Calculations with PBEsol in GPAW gave the mean nearest-neighbour distance and density of states near the Fermi level of 10 sheets that contain indium, which are collected in this table.

<table>
<tr><th>crystal</th><th>mean nearest-neighbour distance (Å)</th><th>DOS within 0.2 eV of the Fermi level (states/eV per atom)</th></tr>
<tr><td>InC12</td><td>1.58</td><td>0.15</td></tr>
<tr><td>ScInGeTe4</td><td>2.82</td><td>0.43</td></tr>
<tr><td>GaInTe2S</td><td>2.72</td><td>0.36</td></tr>
<tr><td>In2Te3</td><td>2.90</td><td>0.39</td></tr>
<tr><td>AlInTe2Se</td><td>2.77</td><td>0.29</td></tr>
<tr><td>ZnIn2O4</td><td>2.04</td><td>0.16</td></tr>
<tr><td>InGeSbTe4</td><td>2.91</td><td>0.40</td></tr>
<tr><td>In2TeSeS</td><td>2.70</td><td>0.24</td></tr>
<tr><td>InGeBiTe4</td><td>2.94</td><td>0.33</td></tr>
<tr><td>InSbSe3</td><td>2.75</td><td>0.25</td></tr>
</table>

The calculated density of states near the Fermi level was highest for ScInGeTe4 (0.43 states/eV per atom) and lowest for InC12 (0.15 states/eV per atom). The density of states near the Fermi level tended to follow the mean nearest-neighbour distance. Crystals whose mean nearest-neighbour distance was larger generally showed a higher density of states near the Fermi level.

One counterexample was InGeBiTe4, whose mean nearest-neighbour distance of 2.94 Å was larger than that of ScInGeTe4, at 2.82 Å. Its density of states near the Fermi level, 0.33 states/eV per atom, was nevertheless lower than the 0.43 states/eV per atom found for ScInGeTe4. Averaged over the 7 crystals that contain tellurium, the density of states near the Fermi level was 0.35 states/eV per atom. For the rest it was 0.19 states/eV per atom.